Results for crystals that contain manganese: net spin moments per atom

Below are the calculated net spin moments per atom of 20 crystals that contain manganese. The calculations used WC as implemented in GPAW 26.7.0. The geometries of the crystals come from an earlier relaxation with PBE. The mean atomic mass in the table comes from the formula of each crystal rather than from the calculations.

| crystal | mean atomic mass (u) | net moment per atom (μB) |
|---|---|---|
| LiMnF3 (R-3c) | 24 | 1.00 |
| MgMn2O4 (Cmcm) | 28 | 0.00 |
| Li4Mn3FeAs4O16 (Pm) | 29 | 0.68 |
| Li2MnFeAs2O8 (Pmc2_1) | 29 | 0.64 |
| KMnF3 (cubic perovskite) | 30 | 0.00 |
| Na2MnCl4 (Pbam) | 35 | 0.71 |
| Mn2NiSnO6 (R3) | 38 | 0.60 |
| MnFeAgO4 (Imma) | 40 | 1.00 |
| VMn2BiO7 (Cm) | 44 | 0.73 |
| MnAlNi (P6_3/mmc) | 47 | 1.05 |
| Mn3Al (Fm-3m) | 48 | 0.63 |
| MgMnGe (P4/nmm) | 51 | 0.67 |
| Mn2AlGa (Pmmm) | 52 | 1.19 |
| Nb5Mn5Si6 (P31m) | 57 | 0.55 |
| Mn2CoNi (P4/mmm) | 57 | 2.18 |
| MnFe2Ni3 (P4/mmm) | 57 | 1.46 |
| Mn3SnN (R-3m) | 60 | 0.00 |
| MnNi2Mo (P4/mmm) | 67 | 0.97 |
| MnCuSb (I-4m2) | 80 | 0.00 |
| MnFe2Pt3 (P4/mmm) | 125 | 1.79 |

Knowing the net spin moment per atom of a crystal in this set says little about its mean atomic mass. Averaged over the 5 crystals that contain nickel, the net spin moment per atom is 1.25 μB, while the remaining crystals average 0.64 μB.